### Calculated mean nearest-neighbour distance and formation energy of crystals that contain carbon

The table lists the mean nearest-neighbour distance and formation energy of 8 crystals that contain carbon. All values were calculated with PET-OMAD-S in UPET 0.3.1.

| crystal | structure | mean nearest-neighbour distance (Å) | formation energy (eV/atom) |
|---|---|---|---|
| NaC | I4_1/acd | 1.927 | 0.2945 |
| LuAl3C3 | P6_3/mmc | 2.078 | −0.2991 |
| Nb3CN2 | Amm2 | 2.094 | −0.9407 |
| ZrMoC2 | P3m1 | 2.108 | −0.0328 |
| HfTi2MoC4 | C2/m | 2.156 | −0.7367 |
| Ta3W3C5 | Cm | 2.161 | −0.3186 |
| TaNb4CN4 | P-6m2 | 2.206 | −1.1562 |
| Hf4CN | I-4m2 | 2.213 | −1.0346 |

In most cases, a larger mean nearest-neighbour distance goes with a lower formation energy. An exception is Ta3W3C5. Its mean nearest-neighbour distance of 2.161 Å is larger than the 2.094 Å of Nb3CN2. Its formation energy of −0.3186 eV/atom is higher than the −0.9407 eV/atom of Nb3CN2. Hf4CN has the largest mean nearest-neighbour distance, 2.213 Å. NaC has the smallest mean nearest-neighbour distance, 1.927 Å.